The table below lists the calculated density of states near the Fermi level, mean nearest-neighbour distance, elastic constant C13 and formation energy of 6 crystals that contain tin. All values were obtained with PBE in SIESTA.

| crystal | DOS within 0.2 eV of the Fermi level (states/eV per atom) | mean nearest-neighbour distance (Å) | C13 (GPa) | formation energy (eV/atom) |
|---|---|---|---|---|
| CdCu2Sn (P-6m2) | 0.463 | 2.6023 | 57.26 | 0.1595 |
| La2MgAu2Sn (P3m1) | 0.997 | 2.9612 | 40.68 | −0.6534 |
| NiCu2AuSn4 (P3m1) | 0.345 | 2.6234 | 59.21 | −0.0320 |
| GeSnN2 (R-3m) | 0.269 | 2.2568 | 75.40 | 0.4652 |
| CuSnP2 (I-42d) | 0.527 | 2.3667 | 60.59 | 0.0319 |
| Ni2CuSn (P-6m2) | 0.589 | 2.4359 | 96.69 | 0.2354 |

The elastic constant C13 ranges from 40.68 GPa for La2MgAu2Sn to 96.69 GPa for Ni2CuSn. A higher formation energy usually goes along with a higher elastic constant C13, although the pattern is not strict. One departure from the rule concerns CdCu2Sn and NiCu2AuSn4. Although CdCu2Sn has the higher formation energy (0.1595 eV/atom, compared with −0.0320 eV/atom), its elastic constant C13 of 57.26 GPa is lower than the 59.21 GPa of NiCu2AuSn4.